Calculations with r2SCAN in the unnamed code gave the change in volume per atom, density of states near the Fermi level and distance to the site's neighbours of 14 lanthanum-doped crystals shown in the table.

| crystal | crystal structure | defect | change in volume (%) | DOS within 0.4 eV of the Fermi level (states/eV per atom) | mean distance to neighbours (Å) |
|---|---|---|---|---|---|
| KHg2 | Imma | La-doped, cell of 24 atoms | -3.671 | 0.559 | 3.7554 |
| BaMg2Zn2Si3 | P-4m2 | La-doped, cell of 32 atoms | -1.616 | 0.139 | 3.3875 |
| Ba2Nb5O9 | P4/mmm | La-doped, cell of 32 atoms | -0.719 | 0.233 | 2.8568 |
| SrPt2Si | P6_222 | La-doped, cell of 36 atoms | -0.053 | 0.371 | 3.5187 |
| ThPt2 | cubic Laves | La-doped, cell of 24 atoms | 0.028 | 0.683 | 3.2745 |
| ThSi | Pnma | La-doped, cell of 32 atoms | 0.291 | 0.672 | 3.1535 |
| Th3Y | Cu3Au type | La-doped, cell of 32 atoms | 0.393 | 1.506 | 3.6177 |
| Lu8Te | P-62m | La-doped, cell of 27 atoms | 1.093 | 0.937 | 3.5503 |
| YSi2 | I4_1/amd | La-doped, cell of 30 atoms | 1.315 | 0.436 | 3.1390 |
| YB4 | P4/mbm | La-doped, cell of 40 atoms | 1.379 | 0.115 | 2.8545 |
| CeCo2Si2 | I4/mmm | La-doped, cell of 25 atoms | 1.402 | 1.002 | 3.1205 |
| HfB2 | P6/mmm | La-doped, cell of 54 atoms | 2.543 | 0.070 | 2.6147 |
| TaIrO4 | Pmn2_1 | La-doped, cell of 24 atoms | 5.981 | 0.255 | 2.3644 |
| VO2 | P4_2/mnm | La-doped, cell of 24 atoms | 16.071 | 0.169 | 2.3413 |

In most cases, the larger the change in volume per atom, the smaller the distance to the site's neighbours. The tendency does not hold for La-doped Lu8Te compared with La-doped Ba2Nb5O9. Although La-doped Lu8Te has the larger change in volume per atom (1.093 %, against -0.719 % for La-doped Ba2Nb5O9), its distance to the site's neighbours of 3.5503 Å is larger than the 2.8568 Å of La-doped Ba2Nb5O9.